The table covers 13 crystals that contain gold. Their heat capacity at 300 K and shear modulus were obtained from calculations with PET-OMAD-S in UPET 0.3.1. Mean atomic masses are taken from the chemical formula, not calculated.

```
crystal       structure  isobaric heat capacity at 300 K (J/(K·mol of atoms))  shear modulus (GPa)  mean atomic mass (u)
Li2GaAu           F-43m                                                 22.97                 28.9                    70
TiAu             P4/nmm                                                 23.89                 68.9                   122
Mg2AgAu          P4/mmm                                                 24.61                 30.3                    88
Au3Pd        Cu3Au type                                                 25.12                 33.5                   174
SrAu2Si2         I4/mmm                                                 24.21                 43.3                   108
V3Au              Pm-3n                                                 23.66                 69.8                    87
ZnNiAu2          P4/mmm                                                 24.80                 50.0                   130
ScAlAu2         Heusler                                                 24.79                 25.8                   116
Al2Au      antifluorite                                                 23.26                 36.3                    84
Al3Ga5Au4         P-43m                                                 24.20                 17.4                   101
Ta3Au             Fm-3m                                                 24.65                 43.9                   185
AuPdSn           I4/mmm                                                 25.33                 30.1                   141
ZrAu2            I4/mmm                                                 24.89                 38.9                   162
```

AuPdSn marks the upper end of the heat capacity at 300 K range with 25.33 J/(K·mol of atoms), and Li2GaAu the lower end with 22.97 J/(K·mol of atoms). Across the table, heat capacity at 300 K and mean atomic mass largely rise together.

Mg2AgAu and TiAu do not follow this: Mg2AgAu has the higher heat capacity at 300 K (24.61 J/(K·mol of atoms) against 23.89 J/(K·mol of atoms)), but its mean atomic mass is lower (88 u against 122 u). The heat capacity at 300 K of Mg2AgAu (24.61 J/(K·mol of atoms)) is close to that of Ta3Au (24.65 J/(K·mol of atoms)). Their mean atomic masses, 88 u and 185 u, are not.